The following table contains calculated values of the band gaps for 11 crystals of space group P3m1. The calculations were performed in VASP 6.6.1 with HSE06. Prior to these calculations, all structures were relaxed with PBE+D3(BJ). The values of mean atomic mass were taken from the formulas and are not outputs of the calculations.

```
crystal      band gap (eV)  mean atomic mass (u)
SiGeN2                 2.1                  32.2
SiGeP2                 1.6                  40.7
Zn2IN                  1.3                  67.9
Mo4SeS7                1.2                  57.3
W3MoSe2S6              1.1                  83.1
Zr4Se3S5               0.7                  63.5
Al2Ag2Se3S             0.0                  67.3
W4Te3S5                0.0                 106.5
ZrSn2Te3Se3            0.0                 105.4
HfTaSe3S               0.0                 104.7
Hf2TeSeS2              0.0                 104.6
```

The 3 crystals that contain tellurium have a mean band gap of 0.0 eV, compared with 1.0 eV for the remaining crystals. As a rule, though not without exceptions, the crystals with the larger band gap are those with the lower mean atomic mass. This does not hold for Zn2IN and Zr4Se3S5. The band gap is 1.3 eV for Zn2IN and 0.7 eV for Zr4Se3S5, whereas the mean atomic mass is 67.9 u for Zn2IN and 63.5 u for Zr4Se3S5, so that the mean atomic mass of Zn2IN is higher.